All defect formation energy and maximum shift of a host atom values in the following table come from r2SCAN calculations in VASP 6.6.1. The table covers 7 point defects in crystals that contain arsenic.

\begin{tabular}{lrrrr}
\hline
crystal & crystal structure & defect & defect formation energy (eV) & max. shift of a host atom (Å) \\
\hline
Ga2AsP & R3m & P vacancy, cell of 27 atoms & 4.0 & 0.636 \\
AlGa2Sb2As & P3m1 & Sb vacancy (next to 3 Al and 1 Ga), cell of 23 atoms & 3.5 & 0.696 \\
Al3In3Sb4As2 & P3m1 & Al vacancy (site 2 of 3), cell of 47 atoms & 3.0 & 0.432 \\
BiAs & R3m & As vacancy, cell of 31 atoms & 1.5 & 0.153 \\
InAs & wurtzite & As-on-In antisite, cell of 36 atoms & 1.2 & 0.037 \\
AlIn4As4P & Cm & Al-on-In antisite (site 2 of 4), cell of 30 atoms & -0.4 & 0.148 \\
AlIn4AsP4 & R3m & Al-on-In antisite (site 3 of 4), cell of 30 atoms & -0.6 & 0.170 \\
\hline
\end{tabular}

A larger maximum shift of a host atom tends to come with a higher defect formation energy here, although the pattern is not strict. There are exceptions, such as the Al-on-In antisite in AlIn4AsP4 and the As-on-In antisite in InAs: the Al-on-In antisite in AlIn4AsP4 has the larger maximum shift of a host atom (0.170 Å against 0.037 Å), yet its defect formation energy is lower (-0.6 eV against 1.2 eV). Of all entries, the P vacancy in Ga2AsP has the highest defect formation energy, at 4.0 eV, and the Al-on-In antisite in AlIn4AsP4 the lowest, at -0.6 eV. I split the table into the 4 crystals that contain indium and the remaining ones. Their mean defect formation energies are 0.8 eV and 3.0 eV.

The defect energies are for neutral defects, with atoms exchanged with the pure elements.